### The effective electron mass and effective hole mass of crystals of space group Cmmm

Calculations with mBJ, run in VASP 6.6.1, supply the effective electron mass and effective hole mass of the 9 crystals of space group Cmmm in the table. Before these calculations, the crystal structures had been relaxed with PBEsol. Unlike the other columns, the mean atomic mass needs no calculation, since the formula fixes it.

```
crystal	electron mass (mₑ)	mean atomic mass (u)	hole mass (mₑ)
SnSiO4	0.33	35.1	1.69
YScAl2N4	0.37	30.5	0.37
SiGeO4	0.39	27.5	1.45
HfGeO4	0.43	52.5	1.93
SiCO4	0.45	17.3	1.92
ZrTeO4	0.49	47.1	1.69
HfSiO4	0.61	45.1	1.98
NbGaO4	0.90	37.8	2.04
ScNbO4	0.95	33.6	2.38
```

On the whole, the effective hole mass grows with the effective electron mass: where the effective electron mass is larger, the effective hole mass is mostly larger too. One exception involves ZrTeO4 and HfGeO4. Although ZrTeO4 has the larger effective electron mass, with 0.49 mₑ against 0.43 mₑ, its effective hole mass of 1.69 mₑ is smaller than that of HfGeO4, 1.93 mₑ. YScAl2N4 has the smallest effective hole mass of the set and ScNbO4 the largest, with 0.37 mₑ and 2.38 mₑ.